# Minimum direct gap, electron affinity and energy above the bulk for a set of single layers

For 11 single layers I calculated the minimum direct gap, electron affinity and energy above the bulk with r2SCAN+D3(BJ), running the calculations in GPAW. The table lists the results.

```
crystal   minimum direct gap (eV)  electron affinity (eV)  energy above the bulk (J/m²)
GeSn3Se8                      0.8                   5.454                         0.301
Zr2TiSe6                      0.4                   5.355                         0.367
SnPbI6                        1.2                   5.343                         0.183
HfPtS4                        1.4                   5.267                         0.343
ZnGeCl6                       3.1                   4.976                         0.177
ZrBrN                         2.3                   4.447                         0.236
GeSnS4                        1.9                   4.323                         0.282
WSe2                          1.7                   3.625                         0.455
YSbI6                         3.0                   3.487                         0.171
ZnI2                          3.4                   2.950                         0.194
CaMg2Cl6                      6.2                   2.421                         0.183
```

The electron affinity ranges from 2.421 eV for CaMg2Cl6 up to 5.454 eV for GeSn3Se8. As a rule, the minimum direct gap is smaller where the electron affinity is larger, though not in every case. Against this tendency, the minimum direct gap of ZnGeCl6 (3.1 eV) is larger than that of WSe2 (1.7 eV), although ZnGeCl6 has a larger electron affinity (4.976 eV against 3.625 eV).